## Computed values for films that contain molybdenum: surface energy and work function

Below are the surface energy and work function of 14 films that contain molybdenum. None of these numbers comes from experiment. They were all calculated in VASP 6.6.1 at the PBEsol level.

```
crystal          crystal structure    film  surface energy (J/m²)  work function (eV)
Ti2MoSi6(001)                 C222  13.0 Å                    2.2               3.743
ZrHfMo2C4(010)                C2/m   6.3 Å                    3.1               3.797
MoN(110)                    I4/mmm   8.0 Å                    2.0               3.827
MoPb2(0001)                 P6_222   5.0 Å                    0.2               3.903
TaMo2(100)                    Fmmm   9.5 Å                    3.6               4.036
Ti4MoN5(100)                  C2/m  17.2 Å                    2.9               4.098
TlMo3Se3(0001)              P6_3/m   6.7 Å                    1.0               4.272
Ta5MoC6(100)                  C2/m   4.7 Å                    3.7               4.327
MoC(11-20)                 WC type   5.8 Å                    3.7               4.328
TaMoSi2Ge2(100)               C2/m   4.1 Å                    1.8               4.468
WMoN2(100)                    Pmm2  12.8 Å                    2.2               4.471
TiMoSi2(100)                Pmn2_1   3.9 Å                    2.2               4.514
MoAs2(100)                    C2/m  11.9 Å                    1.3               4.548
NaMo3Se3(0001)              P6_3/m  11.2 Å                    1.1               4.585
```

In this table, knowing the surface energy of a crystal tells you little about its work function. The two are not clearly linked. Start with the extremes. NaMo3Se3(0001) has the largest work function in the table, at 4.585 eV. Ti2MoSi6(001) has the smallest, at 3.743 eV.